### Table of maximum zone-centre phonon frequency without LO shift, Young's modulus and longitudinal speed of sound for crystals that contain zinc

This exercise uses calculated data for 14 crystals that contain zinc. The table gives maximum zone-centre phonon frequency without LO shift, Young's modulus and longitudinal speed of sound, obtained with Stillinger-Weber in LAMMPS.

| crystal | structure | max. phonon at Γ, no LO shift (cm⁻¹) | Young's modulus (GPa) | longitudinal speed of sound (km/s) |
|---|---|---|---|---|
| Zn3CdHgTe5 | Cm | 269 | 50 | 3.4 |
| Zn4Hg2Te4SeS | C2 | 396 | 56 | 3.6 |
| Zn3CdTe3Se | P3m1 | 299 | 58 | 3.8 |
| ZnS | P6_3mc | 474 | 61 | 5.2 |
| ZnCdHgSe3 | Cm | 309 | 66 | 3.7 |
| Zn3Cd2Te3Se2 | Cm | 302 | 67 | 4.0 |
| Zn3CdHg2Se6 | Cm | 322 | 68 | 3.8 |
| Zn4Te3Se | I-42m | 305 | 68 | 4.2 |
| Zn4Hg4Se3S5 | Cm | 428 | 69 | 4.0 |
| Zn3Cd2TeSe4 | Imm2 | 323 | 73 | 4.2 |
| ZnHgS2 | P6_3mc | 450 | 76 | 4.5 |
| ZnCd4HgS6 | Cm | 421 | 88 | 4.6 |
| ZnCd5SeS5 | P2 | 416 | 94 | 4.8 |
| CdZnS2 | P3m1 | 448 | 99 | 5.4 |

Of all the crystals, ZnS has the highest maximum zone-centre phonon frequency without LO shift, with 474 cm⁻¹. At the other end stands Zn3CdHgTe5, with 269 cm⁻¹. Next we compare the maximum zone-centre phonon frequency without LO shift with the longitudinal speed of sound. Crystals with a higher maximum zone-centre phonon frequency without LO shift mostly have a higher longitudinal speed of sound as well. Zn4Hg2Te4SeS and Zn3Cd2Te3Se2 run against this tendency. Although Zn4Hg2Te4SeS has the higher maximum zone-centre phonon frequency without LO shift (396 cm⁻¹, compared with 302 cm⁻¹ for Zn3Cd2Te3Se2), its longitudinal speed of sound of 3.6 km/s is lower than the 4.0 km/s of Zn3Cd2Te3Se2. The maximum zone-centre phonon frequency without LO shift hardly separates ZnHgS2 from CdZnS2: 450 cm⁻¹ against 448 cm⁻¹. The longitudinal speed of sound separates them clearly: 4.5 km/s against 5.4 km/s. Some crystals here contain sulfur, namely 7 of them. Their maximum zone-centre phonon frequency without LO shift averages 433 cm⁻¹. The rest average 304 cm⁻¹.